Results for crystals that contain selenium: density and band gap

This table collects calculated density and band gap for 13 crystals that contain selenium. The calculations used PBE and were carried out in VASP 6.6.1.

| crystal | structure | density (g/cm³) | band gap (eV) |
|---|---|---|---|
| Zn4Se3S | P4/mmm | 5.9 | 0.0 |
| Na3YMgSe4 | P-43m | 3.1 | 2.1 |
| Hg6TeSe2S3 | P3m1 | 7.3 | 0.0 |
| Cd3SeS2 | Cm | 4.9 | 0.8 |
| KNaAg2Se2 | Cm | 4.4 | 0.5 |
| Hg4Se3S | Cm | 7.4 | 0.0 |
| Li4SeS | P4/mmm | 2.3 | 3.0 |
| GePbSb2TeSe4 | Cm | 5.9 | 0.2 |
| Li4Y3GaSe8 | R3m | 3.6 | 0.7 |
| Ag2Se | P2_1/c | 7.5 | 0.0 |
| MgHgSe2 | P-4m2 | 5.5 | 0.6 |
| Cu3Se2S | Cmcm | 5.5 | 0.0 |
| MgCr4CuSe8 | F-43m | 5.2 | 0.0 |

Ranked by density, the crystals largely fall in the reverse order in band gap, but the match is not exact. GePbSb2TeSe4 is an exception to this: its density is higher than that of MgCr4CuSe8 (5.9 g/cm³ against 5.2 g/cm³), yet its band gap is larger (0.2 eV against 0.0 eV).

Some of these crystals exist only on paper. Calculations of this kind do not tell whether all of them can be made.